**Point defects in crystals that contain silicon, with calculated density of states near the Fermi level, change in volume per atom and distance to the site's neighbours**

The table below lists the density of states near the Fermi level, change in volume per atom and distance to the site's neighbours of 11 point defects in crystals that contain silicon, all calculated with r2SCAN in the unnamed code.

```
crystal     crystal structure                      defect  DOS within 0.4 eV of the Fermi level (states/eV per atom)  change in volume (%)  mean distance to neighbours (Å)
MoSi3C4                  P3m1  Sb-doped, cell of 32 atoms                                                      0.307                 2.611                            2.065
W2MoSi4Ge2               Imm2  Bi-doped, cell of 27 atoms                                                      0.168                 3.958                            2.767
Y2AlSi2                  Immm                    6.25% Ga                                                      0.423                 0.419                            2.559
Sc4Ir7Si6               Im-3m  Ti-doped, cell of 34 atoms                                                      0.405                -0.698                            2.829
AlCo2Si2                P-3m1  Ga-doped, cell of 45 atoms                                                      0.362                 0.607                            2.583
Si5Sn                   P-3m1  Al-doped, cell of 36 atoms                                                      0.075                 0.277                            2.531
Si2Ge3Sn5                 R3m                    6.67% Al                                                      0.107                -1.591                            2.532
Co2NiSi6               I4/mmm  Pt-doped, cell of 45 atoms                                                      0.219                 1.496                            2.453
Si5Ge5SnC                  Pm  Al-doped, cell of 24 atoms                                                      0.104                 0.250                            2.399
RuSi                CsCl type  In-doped, cell of 32 atoms                                                      0.137                 1.972                            2.631
Si3GeSn2C4                R3m   P-doped, cell of 30 atoms                                                      0.130                 3.604                            2.380
```

Among the crystals listed, Bi-doped W2MoSi4Ge2 has the largest change in volume per atom, at 3.958 %, while Si2Ge3Sn5 with 6.67% Al has the smallest, at -1.591 %. No clear relation between the distance to the site's neighbours and the change in volume per atom is apparent in this table. Al-doped Si5Ge5SnC and P-doped Si3GeSn2C4 have nearly the same distance to the site's neighbours (2.399 Å and 2.380 Å) but clearly different changes in volume per atom (0.250 % and 3.604 %).